# Calculated transverse speed of sound, elastic constant C12 and Young's modulus of crystals that contain manganese

Listed below are 13 crystals that contain manganese with their transverse speed of sound, elastic constant C12 and Young's modulus, calculated in UPET at the PET-OMat-S level.

| crystal | transverse speed of sound (km/s) | C12 (GPa) | Young's modulus (GPa) |
|---|---|---|---|
| ZrMnO3 (R3c) | 3.6 | 135 | 171.6 |
| TiVMnCo (P4mm) | 3.3 | 123 | 205.9 |
| Mn3Ge (Pm-3n) | 3.2 | 102 | 218.4 |
| Mn4Co2SiSn (P-4m2) | 3.2 | 88 | 222.8 |
| MnCo2Ni2 (R-3m) | 3.3 | 75 | 236.0 |
| MnIn2Ni (P4/mmm) | 2.0 | 52 | 89.3 |
| MnCoNi (P3m1) | 3.4 | 48 | 232.1 |
| Mn2ZnAg (P4/mmm) | 2.3 | 46 | 105.8 |
| Mn4In5Ni (P4/mmm) | 2.1 | 37 | 93.0 |
| Mn6FeCu (Pm-3) | 3.2 | 36 | 210.2 |
| LaMnPb2 (I4/mmm) | 1.6 | 32 | 61.9 |
| CaMnBiAs (I4/mmm) | 1.9 | 24 | 58.9 |
| La3MnBr3 (Pm-3m) | 2.0 | 17 | 52.0 |

The Young's modulus is highest for MnCo2Ni2, at 236.0 GPa, and lowest for La3MnBr3, at 52.0 GPa. In most cases, a higher transverse speed of sound goes with a higher Young's modulus. ZrMnO3 and Mn4Co2SiSn depart from this tendency. The transverse speed of sound of ZrMnO3 is higher (3.6 km/s against 3.2 km/s), but its Young's modulus is lower (171.6 GPa against 222.8 GPa). For the 4 crystals that contain cobalt, the mean Young's modulus is 224.2 GPa. The remaining entries average 117.9 GPa.